### Density and transverse speed of sound of crystals that contain hafnium

Using MACE-MPA-0 in MACE, we computed the density and transverse speed of sound of 12 crystals that contain hafnium. The table summarizes what came out.

```
crystal      structure  density (g/cm³)  transverse speed of sound (km/s)
Hf2TiTaO8           Pm              9.0                              2.48
EuHfSO2         P4/mmm              7.6                              2.61
HfTiCo4Ge4        Cmmm              8.7                              2.65
KHf2BiO6          Amm2              8.0                              2.96
Ba2HfPbO6       P4/mmm              8.1                              2.97
Zr3HfW2N6        P-3m1             10.8                              3.07
ZrHfSiB         P4/mmm              7.6                              3.12
Ba3HfSn2O9        Cmmm              7.3                              3.44
Hf3VCN3           Amm2             11.9                              3.46
ZrHfN2          P4/nmm             10.3                              3.51
BaSr2Hf3O9       P-3m1              7.6                              3.57
La4HfTi3O14       R-3m              6.2                              3.68
```

The density spans a range from 6.2 g/cm³ for La4HfTi3O14 up to 11.9 g/cm³ for Hf3VCN3. No clear trend links transverse speed of sound to density in this set of crystals.

Compare Ba3HfSn2O9 (transverse speed of sound 3.44 km/s) with Hf3VCN3 (transverse speed of sound 3.46 km/s). The transverse speed of sound is nearly the same, yet the density is 7.3 g/cm³ in one case and 11.9 g/cm³ in the other. For the 3 crystals that contain nitrogen, the mean density comes to 11.0 g/cm³. For all others it comes to 7.8 g/cm³.